Ionisation energy, electron affinity and minimum direct gap, calculated for films with (10-10) faces

We calculated ionisation energy, electron affinity and minimum direct gap for 15 films with (10-10) faces with LDA, running SIESTA. The values follow. The structures used here had been relaxed with PBEsol.

```
crystal            crystal structure              film  ionisation energy (eV)  electron affinity (eV)  minimum direct gap (eV)
CaLiP(10-10)                   P-62m            12.0 Å                   2.592                     1.4                    1.195
HfTiC2(10-10)                   R-3m             3.6 Å                   3.941                     3.5                    0.487
NaLi2H3(10-10)                 P-3m1            13.1 Å                   4.056                     1.4                    2.687
SiGe3(10-10)                  P6_3mc  13.7 Å, H-capped                   4.393                     3.8                    0.607
GeC(10-10)                  wurtzite   8.4 Å, H-capped                   4.509                     1.8                    2.720
HgS(10-10)                    P6_3mc             7.2 Å                   4.967                     4.8                    0.202
SiC(10-10)                    P6_3mc   8.0 Å, H-capped                   5.160                     2.5                    2.701
CdPb2SeS2(10-10)               P-3m1             7.1 Å                   5.236                     4.2                    1.109
ZnTe(10-10)                   P6_3mc             7.4 Å                   5.406                     3.9                    1.528
Mg2Zn3CdO6(10-10)               P31m             5.0 Å                   5.836                     3.9                    1.931
GaN(10-10)                  wurtzite             8.3 Å                   5.922                     4.2                    1.814
AlN(10-10)                  wurtzite            10.8 Å                   5.931                     3.2                    2.834
Al5GaN6(10-10)                  P31m             9.4 Å                   6.112                     3.2                    2.915
MgSe(10-10)                 wurtzite             7.3 Å                   6.535                     3.8                    2.781
Li2ZrF6(10-10)                 P-31m            17.2 Å                   8.913                     2.3                    6.661
```

Ionisation energy ranges from 2.592 eV for CaLiP(10-10) to 8.913 eV for Li2ZrF6(10-10). A higher ionisation energy tends to go with a larger minimum direct gap, though not without exceptions. The tendency fails for CdPb2SeS2(10-10) and NaLi2H3(10-10): ionisation energy 5.236 eV against 4.056 eV, minimum direct gap 1.109 eV against 2.687 eV. The crystal with the higher ionisation energy, CdPb2SeS2(10-10), has the smaller minimum direct gap.